**Minimum direct gap, surface energy and ionisation energy of films with (11-20) faces**

This file holds minimum direct gap, surface energy and ionisation energy for 16 films with (11-20) faces. The values come from PBE calculations run in VASP.

```
crystal             crystal structure    film  minimum direct gap (eV)  surface energy (J/m²)  ionisation energy (eV)
MgZn2HgO4(11-20)                 P3m1   5.0 Å                      1.3                  0.698                   5.628
Zn3Cd2SeS4(11-20)                 R3m   8.0 Å                      2.0                  0.289                   6.066
In4AsP2N(11-20)                   R3m   6.1 Å                      0.6                  0.490                   4.977
Ga2In2AsP3(11-20)                 R3m   8.2 Å                      1.3                  0.498                   5.196
SnPb4Te2Se3(11-20)                R3m   4.5 Å                      1.4                  0.159                   4.799
AlIn2As2P(11-20)                 P3m1   8.4 Å                      1.2                  0.528                   5.165
InAuTeSe(11-20)                   R3m   6.8 Å                      0.3                  0.191                   4.886
AlGaIn2P4(11-20)                 P3m1  10.1 Å                      1.6                  0.537                   5.402
ZnBeSe2(11-20)                   P3m1   7.7 Å                      2.7                  0.243                   5.922
Ga3SbAs2(11-20)                  P3m1   6.3 Å                      0.5                  0.505                   4.870
GaAlAs2(11-20)                    R3m   6.1 Å                      0.5                  0.680                   5.190
SrSb2O6(11-20)                  P-31m   5.4 Å                      2.2                  0.955                   6.545
MgAlInO4(11-20)                   R3m   6.6 Å                      1.9                  1.117                   5.838
SrMg2N2(11-20)                  P-3m1   7.3 Å                      0.6                  1.287                   3.360
GaBP2(11-20)                     P3m1   7.1 Å                      1.2                  0.441                   5.175
BaAg2S2(11-20)                  P-3m1   4.4 Å                      1.3                  0.342                   3.930
```

- ZnBeSe2(11-20) has the largest minimum direct gap in the table, 2.7 eV. InAuTeSe(11-20) has the smallest minimum direct gap, 0.3 eV.
- In most cases, the ionisation energy is higher where the minimum direct gap is larger. This is a tendency, not a rule.
- Compare BaAg2S2(11-20) and GaAlAs2(11-20). BaAg2S2(11-20) has the larger minimum direct gap, 1.3 eV against 0.5 eV. But its ionisation energy is lower, 3.930 eV against 5.190 eV.